Listed below are 12 crystals that contain hafnium together with their minimum direct gaps, as calculated in VASP at the LAK level. The geometries used here come from an earlier relaxation with r2SCAN. Bear in mind that the mean atomic mass is a property of the formula alone and not an output of the calculations.

```
crystal              mean atomic mass (u)  minimum direct gap (eV)
Hf2Sn2TeS7 (Cm)                     78.87                     0.39
HfNbO4 (C2/m)                       55.90                     0.65
HfMoO5 (I4mm)                       50.63                     1.42
HfSi3C4 (P3m1)                      38.85                     1.82
HfTi7O16 (P1)                       32.06                     2.97
Sr2HfTiO6 (P4/mmm)                  49.76                     3.19
HfSn2Pb3O9 (Cmmm)                   78.77                     3.39
ZrHf2Pb3O9 (Cm)                     80.92                     3.69
ZrHfSn2O8 (P422)                    52.93                     3.94
Ba2ZrHfO6 (Fm-3m)                   64.04                     4.10
HfSnO4 (I4_1/a)                     60.20                     4.13
Sr3Zr2HfO9 (P4/mmm)                 51.19                     4.47
```

In this table there is no clear relation between the mean atomic mass and the minimum direct gap. The mean atomic mass hardly separates Hf2Sn2TeS7 (78.87 u) from HfSn2Pb3O9 (78.77 u). The minimum direct gap, by contrast, does: 0.39 eV against 3.39 eV.